**Densities for a set of crystals of space group Cmme**

The table below lists the densities of 10 crystals of space group Cmme, calculated with PBE in the unnamed plane-wave code. The mean atomic mass is not a result of the calculations. It follows directly from the formula.

```
crystal  density (g/cm³)  mean atomic mass (u)
MgH2                 0.7                  8.77
BF                   2.1                 14.90
B                    2.3                 10.81
AlC2                 2.4                 17.00
BAs                  3.1                 42.87
Ge                   4.8                 72.63
Sn                   7.2                118.71
Sb                   7.4                121.76
Cu3Mo2               9.3                 76.51
CuW4                17.2                159.78
```

The highest density belongs to CuW4, at 17.2 g/cm³. The lowest belongs to MgH2, at 0.7 g/cm³. In most cases, the crystal with the higher mean atomic mass also has the higher density. Against the tendency, the density of BF is lower than that of B (2.1 g/cm³ against 2.3 g/cm³), even though BF has the higher mean atomic mass (14.90 u against 10.81 u). BF is less dense than B even though its atoms are heavier. The reason is that they take up more room, with a volume per atom of 11.6 Å³ against 7.9 Å³, and density is the mean atomic mass divided by the volume per atom. The 3 crystals that contain boron have a mean density of 2.5 g/cm³, the others one of 7.0 g/cm³.